Computed minimum optical phonon frequency and Fermi velocity of crystals of space group R3m

Collected below are the minimum optical phonon frequency and Fermi velocity of 9 crystals of space group R3m, obtained from PBE calculations carried out with VASP 6.6.1.

| crystal | min. optical phonon at Γ (cm⁻¹) | mean Fermi velocity (×10⁵ m/s) |
|---|---|---|
| Cu2HN | -517.8 | 2.0 |
| ScAuTe2 | 17.9 | 2.4 |
| WSiC2 | 136.5 | 3.4 |
| NbVBC | 199.5 | 3.6 |
| ZnCuSe2 | 53.4 | 4.2 |
| HgPbTeSe | 17.5 | 4.9 |
| LuScBiSb | 91.5 | 6.7 |
| AlInSbAs | 46.0 | 7.7 |
| AlInSbP | 51.6 | 8.2 |

The highest Fermi velocity in the table, 8.2 ×10⁵ m/s, belongs to AlInSbP, whereas Cu2HN has the lowest, 2.0 ×10⁵ m/s. Ordering the crystals by minimum optical phonon frequency does not bring any clear order into their values of Fermi velocity. Negative values in this table are the conventional way of reporting imaginary phonon frequencies. Wherever one appears, the structure in this form is not stable.